The table collects r2SCAN+rVV10 results from the unnamed code for the band gaps of 11 crystals that contain hafnium. Unlike the other columns, the mean atomic mass comes directly from the formula rather than from the calculations.

```
crystal         structure  mean atomic mass (u)  band gap (eV)
Ba2HfO4            I4/mmm                  73.9            3.8
HfO2                 Pnma                  70.2            3.9
SrHfO3   cubic perovskite                  62.8            4.4
HfSi                 Pnma                 103.3            0.0
Hf2S             P6_3/mmc                 129.7            0.0
HfO2             P4_2/nmc                  70.2            5.2
Hf2N2O                 Cc                  80.2            2.8
HfS2            CdI2 type                  80.9            1.3
Hf2Ge              I4/mcm                 143.2            0.0
HfI4                 C2/c                 137.2            2.3
HfO2             P4_2/mnm                  70.2            4.5
```

The mean atomic mass mostly decreases as the band gap increases: a larger band gap usually comes with a lower mean atomic mass. The tendency does not hold for HfO2 (P4_2/nmc) and SrHfO3. With a band gap of 5.2 eV, HfO2 (P4_2/nmc) exceeds SrHfO3 (4.4 eV) in this respect, but its mean atomic mass of 70.2 u is higher than that of SrHfO3, which is 62.8 u. The mean band gap is 4.1 eV among the 6 crystals that contain oxygen and 0.7 eV among the others.